Here are the formation energy, minimum optical phonon frequency and shear modulus of 9 crystals of space group Pmm2 that contain rhodium, as obtained from PET-OMat-S calculations with UPET.

| crystal | formation energy (eV/atom) | min. optical phonon at Γ (cm⁻¹) | shear modulus (GPa) |
|---|---|---|---|
| Cu2AgRh | 0.166 | 88.7 | 44.05 |
| Cu4Ag3Rh | 0.117 | 86.5 | 34.72 |
| CoCu2RhIr2 | 0.110 | 66.9 | 90.07 |
| NiPd2Rh | 0.059 | 98.8 | 65.67 |
| CoCu2Pt2Rh | -0.018 | 61.2 | 72.74 |
| Nb3AlRhMo3 | -0.205 | 120.9 | 90.35 |
| TaNbRhRu5 | -0.212 | 104.2 | 114.04 |
| Al8Co3Cu3Rh2 | -0.573 | 90.9 | 75.28 |
| Al4Co2RhRu | -0.739 | 72.6 | 109.45 |

The extremes of the shear modulus are TaNbRhRu5 at 114.04 GPa and Cu4Ag3Rh at 34.72 GPa. The shear modulus and the formation energy tend to move in opposite directions in this table. Compare CoCu2RhIr2 with CoCu2Pt2Rh: at 90.07 GPa against 72.74 GPa, the shear modulus of CoCu2RhIr2 is higher, while its formation energy of 0.110 eV/atom is higher than the -0.018 eV/atom of CoCu2Pt2Rh. Of these crystals, 5 contain copper. Their mean shear modulus is 63.37 GPa, while the others have a mean of 94.88 GPa.